# Table of change in volume per atom and distance to the site's neighbours for point defects in crystals that contain oxygen

For 9 point defects in crystals that contain oxygen, the table gives the change in volume per atom and distance to the site's neighbours as calculated with PBE+D3(BJ) in VASP 6.6.1.

| crystal | crystal structure | defect | change in volume (%) | mean distance to neighbours (Å) |
|---|---|---|---|---|
| AgIO4 | I-42m | S-doped, cell of 24 atoms | -4.63 | 1.50 |
| SnP2O6 | R3 | 25% Si | -1.27 | 1.61 |
| H2O | I4_1/amd | 6.25% N | -0.71 | 1.04 |
| NiO2 | P-3m1 | Co-doped, −0.5% biaxial strain in the (0001) plane, cell of 27 atoms | -0.49 | 1.87 |
| Nb2SeO3 | P3m1 | 25% Ta, −3% biaxial strain in the (0001) plane | 0.20 | 2.05 |
| HgO | P3_221 | Cl-doped, −0.75% biaxial strain in the (0001) plane, cell of 24 atoms | 2.00 | 2.53 |
| PtRhO4 | P3m1 | P-doped, cell of 24 atoms | 2.02 | 2.27 |
| Hg2SiO4 | Fddd | Sb-doped, cell of 28 atoms | 2.86 | 1.93 |
| WMoO4 | P-6m2 | 25% F, −1% biaxial strain in the (0001) plane | 2.87 | 2.22 |

The distance to the site's neighbours ranges from 1.04 Å for H2O with 6.25% N to 2.53 Å for Cl-doped HgO. A larger distance to the site's neighbours generally goes with a larger change in volume per atom. An exception: Cl-doped HgO, with a larger distance to the site's neighbours than Sb-doped Hg2SiO4 (2.53 Å against 1.93 Å), has a change in volume per atom of 2.00 %, which is smaller than the 2.86 % of Sb-doped Hg2SiO4.